For 12 point defects in crystals that contain tantalum, the defect formation energy and maximum shift of a host atom given below were computed with UPET at the PET-OMAD-S level.

```
crystal    crystal structure                                                     defect  defect formation energy (eV)  max. shift of a host atom (Å)
HfTa2NbC4               Cmmm                        Ta-on-Nb antisite, cell of 32 atoms                          -0.2                           0.01
TaSi3SnC3               Pmm2                          Sn interstitial, cell of 33 atoms                          -0.1                           2.28
ZrTa5C6                P-3m1                  C vacancy (site 3 of 3), cell of 35 atoms                           0.4                           0.10
TaV4Mo                 F-43m                           B interstitial, cell of 25 atoms                           0.5                           0.50
TiTaRu2               P4/mmm                        Ru-on-Ta antisite, cell of 32 atoms                           0.5                           0.20
TiTa2C3                P-3m1                 C vacancy (next to 6 Ta), cell of 23 atoms                           0.7                           0.04
ScTaC2              P6_3/mmc                        Sc-on-Ta antisite, cell of 32 atoms                           0.8                           0.37
HfTaCN                   R3m                           H interstitial, cell of 29 atoms                           1.5                           0.13
TiTaAl6                 Cmmm                 Al vacancy (site 2 of 3), cell of 31 atoms                           2.3                           0.11
TaWSi4                  C2/m  Si vacancy (next to 5 Si, 2 Ta and 3 W), cell of 35 atoms                           2.5                           0.13
TaC                rock salt                               Ta vacancy, cell of 31 atoms                           4.1                           0.06
Ta3NbC4                 Cmmm                 Ta vacancy (site 1 of 2), cell of 31 atoms                           4.3                           0.08
```

No consistent trend connects the maximum shift of a host atom with the defect formation energy in the present data. The defect formation energy ranges from -0.2 eV for the Ta-on-Nb antisite in HfTa2NbC4 to 4.3 eV for the Ta vacancy in Ta3NbC4.